## Computed mean nearest-neighbour distance, density of states near the Fermi level and work function of films that contain aluminium

Scope: 15 films that contain aluminium. Quantities: mean nearest-neighbour distance, density of states near the Fermi level and work function. All were calculated with PBEsol in the unnamed plane-wave code.

```
crystal	crystal structure	film	mean nearest-neighbour distance (Å)	DOS within 0.2 eV of the Fermi level (states/eV per atom)	work function (eV)
CeAl3(111)	–	10 Å, Ce at the surface	2.89	1.66	3.467
AlCo2(11-20)	P-3m1	5.9 Å	2.37	1.10	4.901
TiAl2Ag(110)	P4/mmm	8.1 Å	2.75	0.68	4.338
Al2RhRu(110)	–	10 Å, Al at the surface	2.55	0.60	4.820
Al2Ni3Cu4(010)	–	11 Å, Al at the surface	2.42	0.55	4.681
SrAlGe(11-20)	P-6m2	8.6 Å	2.75	0.54	3.825
Al2Ni3Sn(110)	–	12 Å, Sn at the surface	2.46	0.50	4.256
Al2Ni3Cu3Sn(110)	–	12 Å, Sn at the surface	2.44	0.49	4.385
ZnAlIr4B4(110)	C2/m	11.3 Å	2.17	0.49	4.953
Sc2AlSi2(100)	P4/mbm	16.4 Å	2.54	0.47	3.575
Al2NiPt(100)	I4/mmm	6.2 Å	2.50	0.42	4.866
Al2CoIr(110)	Heusler	16.5 Å	2.49	0.37	4.989
Al2Ag3(111)	–	12 Å, Al at the surface	2.81	0.34	4.317
Al4In8Cu3Ag3(100)	–	10 Å, Al at the surface	2.64	0.31	4.187
Al2Cu3Sn(100)	–	11 Å, Sn at the surface	2.52	0.29	4.170
```

CeAl3(111) has the highest density of states near the Fermi level in the table, at 1.66 states/eV per atom. Al2Cu3Sn(100) has the lowest, at 0.29 states/eV per atom. Knowing the work function of a crystal in this table does not help predict its density of states near the Fermi level. AlCo2(11-20) and ZnAlIr4B4(110) have nearly the same work function (4.901 eV and 4.953 eV). Their density of states near the Fermi level differs clearly: 1.10 states/eV per atom against 0.49 states/eV per atom.